Outward shift of the neighbours and defect formation energy of aluminium vacancies

The table below lists the outward shift of the neighbours and defect formation energy of 15 aluminium vacancies, calculated with MACE-MPA-0 in MACE.

```
crystal     crystal structure                                                                 defect  mean outward shift of neighbours (Å)  defect formation energy (eV)
Al2PN                    P3m1                             Al vacancy (3-fold site), cell of 35 atoms                                 0.477                          2.61
SrCaAl2O6              P4/mmm                                           Al vacancy, cell of 29 atoms                                 0.312                         11.93
Al4GaInN6                  Cm                             Al vacancy (site 4 of 4), cell of 35 atoms                                 0.225                          8.17
Al3Ga2InN6                 Cm                             Al vacancy (site 1 of 3), cell of 35 atoms                                 0.222                          8.52
Al4GaN5                   R3m                             Al vacancy (site 2 of 4), cell of 39 atoms                                 0.221                          8.77
SrAl2             cubic Laves                                           Al vacancy, cell of 47 atoms                                 0.101                          0.86
Zr2AlC               P6_3/mmc                                           Al vacancy, cell of 31 atoms                                -0.003                          2.12
Zr2AlN               P6_3/mmc                                           Al vacancy, cell of 31 atoms                                -0.012                          2.21
Y3Ti3Al2C2               P4mm                             Al vacancy (8-fold site), cell of 29 atoms                                -0.029                          2.19
TaAl10Cu                  R-3                   Al vacancy (next to 9 Al and 3 Cu), cell of 35 atoms                                -0.032                          0.56
Y2AlSi2                  Immm  Al vacancy, +1.5% biaxial strain in the (001) plane, cell of 34 atoms                                -0.042                          1.69
AlIn2SbAs2              I-4m2    Al vacancy, −3% biaxial strain in the (001) plane, cell of 29 atoms                                -0.164                          2.24
Al3SbAs2                 P3m1                             Al vacancy (site 3 of 6), cell of 47 atoms                                -0.231                          2.41
Al4Sb3As                   Cm                             Al vacancy (site 4 of 4), cell of 31 atoms                                -0.280                          1.57
TiAl8Cu2Rh               P422                                           Al vacancy, cell of 23 atoms                                -0.381                          0.11
```

Crystals with a higher defect formation energy mostly have a larger outward shift of the neighbours as well. This does not hold for the Al vacancy in Al3SbAs2 and the Al vacancy in SrAl2. Although the Al vacancy in Al3SbAs2 has a higher defect formation energy, 2.41 eV against 0.86 eV, its outward shift of the neighbours of -0.231 Å is smaller than the 0.101 Å of the Al vacancy in SrAl2. For these energies, the defects are taken as neutral, and any atoms added or removed are exchanged with the pure elements.